### Mean nearest-neighbour distance and density across crystals that contain phosphorus

The table below lists the mean nearest-neighbour distance and density of 8 crystals that contain phosphorus, calculated with PET-MAD-S 1.6 in UPET. Unlike the other columns, the mean atomic mass is not calculated but simply read off from the formula.

| crystal | structure | mean atomic mass (u) | mean nearest-neighbour distance (Å) | density (g/cm³) |
|---|---|---|---|---|
| Al4Ga2AsP5 | Cm | 39.8 | 2.373 | 3.171 |
| Al3GaAsP3 | R3m | 39.8 | 2.376 | 3.143 |
| GaP | NiAs type | 50.3 | 2.572 | 4.918 |
| CdSiP2 | P3m1 | 50.6 | 2.296 | 3.834 |
| Zr2P2S | P-3m1 | 55.3 | 2.614 | 4.663 |
| MgRh6P4 | P-6m2 | 69.6 | 2.403 | 8.409 |
| TaFeP | Pnma | 89.3 | 2.350 | 11.874 |
| Hg2PCl | P3m1 | 116.9 | 2.545 | 6.832 |

For these crystals, knowing the mean nearest-neighbour distance tells us little about the mean atomic mass, since the two are not clearly related here. The mean nearest-neighbour distance ranges from 2.296 Å for CdSiP2 up to 2.614 Å for Zr2P2S.